For 7 crystals of space group P4/mmm, the table gives the density, formation energy and mean nearest-neighbour distance as calculated with SevenNet-l3i5+D3(BJ). The calculations were run in SevenNet.

```json
[
  {"crystal": "NaN3", "density (g/cm³)": 2.019, "formation energy (eV/atom)": -0.181, "mean nearest-neighbour distance (Å)": 1.5570},
  {"crystal": "Mg3ZnO4", "density (g/cm³)": 4.427, "formation energy (eV/atom)": -2.471, "mean nearest-neighbour distance (Å)": 2.1075},
  {"crystal": "TiSnPb2O6", "density (g/cm³)": 8.627, "formation energy (eV/atom)": -1.902, "mean nearest-neighbour distance (Å)": 2.1430},
  {"crystal": "Ba2TiSnO6", "density (g/cm³)": 6.546, "formation energy (eV/atom)": -2.749, "mean nearest-neighbour distance (Å)": 2.1794},
  {"crystal": "BaCaHf2O6", "density (g/cm³)": 7.424, "formation energy (eV/atom)": -3.408, "mean nearest-neighbour distance (Å)": 2.2212},
  {"crystal": "SrHf2PbO6", "density (g/cm³)": 8.835, "formation energy (eV/atom)": -3.030, "mean nearest-neighbour distance (Å)": 2.2290},
  {"crystal": "Rb2CaH2Cl2", "density (g/cm³)": 2.343, "formation energy (eV/atom)": -1.354, "mean nearest-neighbour distance (Å)": 2.6862}
]
```

Of all the crystals here, NaN3 has the highest formation energy (−0.181 eV/atom), while BaCaHf2O6 has the lowest (−3.408 eV/atom). Crystals with a higher density mostly have a lower formation energy. This does not hold for TiSnPb2O6 and Ba2TiSnO6. Although TiSnPb2O6 has a higher density, 8.627 g/cm³ against 6.546 g/cm³, its formation energy of −1.902 eV/atom is higher than the −2.749 eV/atom of Ba2TiSnO6.